### Computed effective hole mass, effective electron mass, band gap and mean nearest-neighbour distance of crystals of space group Pn-3m

Below you will find effective hole mass, effective electron mass, band gap and mean nearest-neighbour distance of 6 crystals of space group Pn-3m. The numbers come from r2SCAN calculations run in GPAW.

```
crystal,hole mass (mₑ),electron mass (mₑ),band gap (eV),mean nearest-neighbour distance (Å)
Cu2O,0.43,0.933,0.770,1.846
Li2Se,3.07,0.370,3.017,2.387
Ag2S,0.63,0.360,1.899,2.336
Au2Se,0.70,0.316,2.011,2.405
Ag2Se,0.79,0.278,1.706,2.448
Cu2S,0.56,0.230,1.669,2.126
```

Sorting by effective hole mass mostly sorts by mean nearest-neighbour distance as well: crystals with a larger effective hole mass generally show a larger mean nearest-neighbour distance. Li2Se and Au2Se are a case where it does not hold. Li2Se has 3.07 mₑ for effective hole mass and Au2Se has 0.70 mₑ, yet the mean nearest-neighbour distance of Li2Se is smaller, at 2.387 Å against 2.405 Å. The mean nearest-neighbour distance is largest for Ag2Se, at 2.448 Å, and smallest for Cu2O, at 1.846 Å.